Calculated change in volume per atom and distance to the site's neighbours of point defects in crystals that contain selenium

I calculated the change in volume per atom and distance to the site's neighbours of 18 point defects in crystals that contain selenium with PBE+D3(BJ), using VASP 6.6.1, and collect the results in the table below.

```json
[
  {"crystal": "PtSnSe4", "crystal structure": "P-3m1", "defect": "Bi-doped, cell of 24 atoms", "change in volume (%)": 0.928, "mean distance to neighbours (Å)": 2.985},
  {"crystal": "WMoSe4", "crystal structure": "P-3m1", "defect": "Bi-doped, cell of 36 atoms", "change in volume (%)": 1.121, "mean distance to neighbours (Å)": 2.881},
  {"crystal": "TaWSe4", "crystal structure": "P-6m2", "defect": "25% Bi", "change in volume (%)": 6.151, "mean distance to neighbours (Å)": 3.081},
  {"crystal": "GaInSeS", "crystal structure": "R3m", "defect": "Hg-doped, cell of 28 atoms", "change in volume (%)": -1.323, "mean distance to neighbours (Å)": 2.668},
  {"crystal": "ZrHfTeSeS2", "crystal structure": "Pm", "defect": "Cl-doped, cell of 24 atoms", "change in volume (%)": -0.017, "mean distance to neighbours (Å)": 2.677},
  {"crystal": "ZrHf3Se8", "crystal structure": "P-3m1", "defect": "P-doped, cell of 36 atoms", "change in volume (%)": -1.678, "mean distance to neighbours (Å)": 2.538},
  {"crystal": "Al4Se3S", "crystal structure": "P3m1", "defect": "Si-doped, cell of 32 atoms", "change in volume (%)": -1.420, "mean distance to neighbours (Å)": 2.408},
  {"crystal": "W2TeSe3", "crystal structure": "P3m1", "defect": "8.33% As", "change in volume (%)": -0.808, "mean distance to neighbours (Å)": 2.542},
  {"crystal": "NbWTeSe3", "crystal structure": "Pm", "defect": "16.7% P", "change in volume (%)": -1.322, "mean distance to neighbours (Å)": 2.446},
  {"crystal": "W3MoSe7S", "crystal structure": "P3m1", "defect": "Sb-doped, cell of 48 atoms", "change in volume (%)": 0.495, "mean distance to neighbours (Å)": 2.760},
  {"crystal": "SnSeS", "crystal structure": "P3m1", "defect": "As-doped, cell of 24 atoms", "change in volume (%)": -0.391, "mean distance to neighbours (Å)": 2.722},
  {"crystal": "ZrHfTiSe6", "crystal structure": "P3m1", "defect": "16.7% Br", "change in volume (%)": 0.054, "mean distance to neighbours (Å)": 2.749},
  {"crystal": "ZrSeS", "crystal structure": "P-6m2", "defect": "Cl-doped, cell of 24 atoms", "change in volume (%)": -0.591, "mean distance to neighbours (Å)": 2.679},
  {"crystal": "BiSe", "crystal structure": "P-3m1", "defect": "4.17% S", "change in volume (%)": -0.580, "mean distance to neighbours (Å)": 3.020},
  {"crystal": "GaInSe2", "crystal structure": "R3m", "defect": "12.5% Sb", "change in volume (%)": 1.280, "mean distance to neighbours (Å)": 2.810},
  {"crystal": "Sb4Te3Se3", "crystal structure": "Pm", "defect": "8.33% Cl", "change in volume (%)": 1.220, "mean distance to neighbours (Å)": 2.945},
  {"crystal": "W2Se3S", "crystal structure": "P3m1", "defect": "P-doped, cell of 24 atoms", "change in volume (%)": -0.669, "mean distance to neighbours (Å)": 2.420},
  {"crystal": "ScSbTe2Se", "crystal structure": "Cm", "defect": "Pb-doped, cell of 30 atoms", "change in volume (%)": 2.713, "mean distance to neighbours (Å)": 3.328}
]
```

- At 3.328 Å, the distance to the site's neighbours of Pb-doped ScSbTe2Se is the largest in the table. The smallest distance to the site's neighbours, 2.408 Å, belongs to Si-doped Al4Se3S.
- The change in volume per atom and the distance to the site's neighbours broadly go together in this table. A larger change in volume per atom usually comes with a larger distance to the site's neighbours.
- This does not hold for Sb-doped W3MoSe7S and BiSe with 4.17% S. Although Sb-doped W3MoSe7S has the larger change in volume per atom (0.495 % against -0.580 %), its distance to the site's neighbours (2.760 Å) is smaller than that of BiSe with 4.17% S (3.020 Å).
- The mean distance to the site's neighbours is 2.619 Å among the 7 crystals that contain sulfur and 2.848 Å among those that do not.